Calculated lattice parameter a and density of crystals of space group P4/mmm that contain oxygen

The table lists the lattice parameter a and density of 6 crystals of space group P4/mmm that contain oxygen. All values were calculated with TM in VASP.

| crystal | a (Å) | density (g/cm³) |
|---|---|---|
| LuAl2BiO6 | 5.2517 | 8.7 |
| LuAl2InO6 | 5.1830 | 7.4 |
| ZrTiPb2O6 | 4.0741 | 8.0 |
| Sr2ZrTiO6 | 4.0564 | 5.1 |
| Ca2ZrTiO6 | 4.0148 | 4.1 |
| SrSc2ZrO6 | 3.9516 | 4.8 |

In most cases, where the lattice parameter a is larger, the density is higher. LuAl2InO6 goes against this. Its lattice parameter a is larger than that of ZrTiPb2O6 (5.1830 Å against 4.0741 Å). Yet its density is lower (7.4 g/cm³ against 8.0 g/cm³). Split the table by whether the crystals contain titanium. The 3 that do have a mean lattice parameter a of 4.0484 Å. The others have 4.7954 Å.